**A table of density of states near the Fermi level, density and degree of spin polarisation near the Fermi level for crystals of space group R-3m**

We calculated the density of states near the Fermi level, density and degree of spin polarisation near the Fermi level for 9 crystals of space group R-3m, using PBE in the unnamed plane-wave code, and collected the results in the table that follows.

```
crystal  DOS within 0.2 eV of the Fermi level (states/eV per atom)  density (g/cm³)  degree of spin polarisation (%)
Mg4CuO5                                                       0.42            4.136                           100.00
Ni3Pt                                                         1.60           12.396                            76.65
Co2Au3                                                        1.10           15.180                            73.94
ZnNi4                                                         1.42            8.774                            63.18
Ni3Sn                                                         1.37            8.558                            58.16
Fe5Ni                                                         0.94            6.766                            48.27
AlCo                                                          0.89            5.762                            40.01
Ni3Ru                                                         1.70            9.747                            35.49
CoRh                                                          1.46           10.462                            33.87
```

- Of all the crystals here, the density is highest for Co2Au3 (15.180 g/cm³) and lowest for Mg4CuO5 (4.136 g/cm³).
- The density and the density of states near the Fermi level go the same way on the whole, in that the higher the one, the higher the other, as a rule rather than without fail.
- The tendency does not hold for every pair. Co2Au3 has the higher density (15.180 g/cm³ against 9.747 g/cm³ for Ni3Ru), yet its density of states near the Fermi level of 1.10 states/eV per atom is lower than that of Ni3Ru, at 1.70 states/eV per atom.